**Comparing minimum direct gaps across crystals that contain silicon**

Below, the table shows the minimum direct gaps of 16 crystals that contain silicon, as we calculate them with LDA in PySCF. Before these calculations, we relax the crystal structures with PBEsol. The column for mean atomic mass needs no calculation, since the formula alone determines it.

```
crystal             minimum direct gap (eV)  mean atomic mass (u)
SiC (wurtzite)                        3.917                 20.05
SiO2 (I-42d)                          6.172                 20.03
TiSiO4 (Cmmm)                         0.919                 23.32
SiSn (zinc blende)                    0.743                 73.40
Ag2HgSiTe3S (Cm)                      0.327                107.41
Si3C5 (P-43m)                         1.417                 18.04
Si5GeN8 (F-43m)                       3.408                 23.22
Si3Ge (P3m1)                          0.706                 39.22
Si3N4 (I-43d)                         4.115                 20.04
SiPb2Se4 (P2_1/c)                     1.378                108.34
SiGe2 (P-3m1)                         0.680                 57.78
Si2N2O (Cmc2_1)                       5.795                 20.04
SiGe (P3m1)                           0.303                 50.36
Si3Sn (R3m)                           0.340                 50.74
Si14GeC (P-42m)                       0.397                 29.86
ZnSiAs2 (I-42d)                       1.001                 60.83
```

Crystals with a higher mean atomic mass tend to have a smaller minimum direct gap. Compared with SiGe, SiPb2Se4 goes against the trend. It has a higher mean atomic mass, 108.34 u instead of 50.36 u, and still its minimum direct gap of 1.378 eV is larger than the 0.303 eV of SiGe. The same happens with ZnSiAs2 and Si14GeC. ZnSiAs2 has the higher mean atomic mass, at 60.83 u compared with 29.86 u for Si14GeC, but its minimum direct gap is larger, at 1.001 eV against 0.397 eV. The mean atomic mass is almost the same for TiSiO4 (23.32 u) and Si5GeN8 (23.22 u). Their minimum direct gaps, 0.919 eV and 3.408 eV, are clearly different.